Electron affinity and band gap of films with (010) faces from calculation

For 9 films with (010) faces, the electron affinity and band gap listed here were calculated with vdW-DF-cx, using SIESTA. The crystal structures had been relaxed with PBE before these calculations.

```
crystal	crystal structure	film	electron affinity (eV)	band gap (eV)
MgZn4CdO6(010)	Cm	5.0 Å	4.434	1.95
Ga2SbAs(010)	Pmc2_1	14.6 Å	4.160	0.24
Ta2O5(010)	Cmmm	6.6 Å	3.769	1.75
GaIn3Sb4(010)	Cm	4.6 Å	3.670	1.10
Si2N2O(010)	Cmc2_1	11.1 Å	3.668	2.97
Cd5Se2S3(010)	Cm	4.3 Å	3.623	2.24
TaAlN2O(010)	Cc	6.1 Å	3.548	1.34
Sc5InN6(010)	Cmmm	20.5 Å	3.484	0.34
RbKLa2Te4(010)	C2/m	7.1 Å	2.737	1.14
```

In this table the band gap and the electron affinity show no clear relation. Across the table, the electron affinity is largest for MgZn4CdO6(010) (4.434 eV) and smallest for RbKLa2Te4(010) (2.737 eV).